Crystals that contain phosphorus: calculated net spin moments per atom

The following values of net spin moments per atom for 10 crystals that contain phosphorus are calculated, not measured. The calculations used LDA as implemented in GPAW. Structural relaxation was carried out separately, with PBE+D3(BJ), before these values were calculated. No calculation is needed for the mean atomic mass, which is determined by the formula.

\begin{tabular}{lrrr}
\hline
crystal & structure & mean atomic mass (u) & net moment per atom (μB) \\
\hline
TiPS3 & R-3 & 35 & 0.00 \\
NiPS3 & C2/m & 37 & 0.00 \\
V2AsPS6 & Cm & 40 & 0.40 \\
VInP2Cl2 & Pm & 50 & 0.33 \\
Fe4AsPCl2 & P4mm & 50 & 1.09 \\
VSbP2Cl2 & P-6m2 & 51 & 0.00 \\
VAgP2Se6 & C2 & 69 & 0.20 \\
TaFeP2I2 & P-6m2 & 92 & 0.19 \\
TiPTe3 & R-3 & 92 & 0.11 \\
Mo2PTe2 & R-3m & 96 & 0.00 \\
\hline
\end{tabular}

The 3 crystals that contain chlorine have a mean net spin moment per atom of 0.47 μB. For the remainder the mean is 0.13 μB. Within this set, the net spin moment per atom and the mean atomic mass vary largely independently of each other.